**Crystals that contain nickel: Fermi velocity, maximum atomic spin moment, degree of spin polarisation near the Fermi level and density of states near the Fermi level**

The table below lists the Fermi velocity, maximum atomic spin moment, degree of spin polarisation near the Fermi level and density of states near the Fermi level of 10 crystals that contain nickel, calculated with WC in FLEUR MaX-R8.1. Each crystal structure was first relaxed with PBE, and the calculations were then performed on the relaxed structures.

| crystal | structure | mean Fermi velocity (×10⁵ m/s) | max. spin moment of an atom (μB) | degree of spin polarisation (%) | DOS within 0.2 eV of the Fermi level (states/eV per atom) |
|---|---|---|---|---|---|
| Ni2Pt | I4/mmm | 2.8 | 0.7 | 68.90 | 1.62 |
| AlCoNi | P3m1 | 2.1 | 1.2 | 36.98 | 1.07 |
| Mn2CoNi | P2/m | 2.0 | 2.0 | 8.45 | 1.54 |
| Fe2Ni | P-3m1 | 2.6 | 2.5 | 62.27 | 1.26 |
| Fe2CoNi | Cm | 2.6 | 2.6 | 57.89 | 0.93 |
| FeNi2Pt | R-3m | 3.2 | 2.7 | 64.33 | 1.06 |
| CrFeNiPt | P4mm | 2.7 | 2.8 | 13.88 | 0.98 |
| FeNiPtMo | P4mm | 3.2 | 2.8 | 31.96 | 0.84 |
| FeCoNiPt | Pmmm | 3.4 | 2.9 | 50.60 | 0.72 |
| MnNiSb | half-Heusler | 7.8 | 3.7 | 95.13 | 0.26 |

The maximum atomic spin moment ranges from 0.7 μB for Ni2Pt to 3.7 μB for MnNiSb. The maximum atomic spin moment and the density of states near the Fermi level broadly move in opposite directions. A crystal with a larger maximum atomic spin moment will usually have a lower density of states near the Fermi level, though not always. The trend does not hold everywhere. Compare Mn2CoNi and AlCoNi, with a maximum atomic spin moment of 2.0 μB and 1.2 μB respectively. Although Mn2CoNi has the larger maximum atomic spin moment, its density of states near the Fermi level of 1.54 states/eV per atom is higher than the 1.07 states/eV per atom found for AlCoNi. Some of the crystals considered here are hypothetical, and calculations of this sort do not reveal which of them could be made.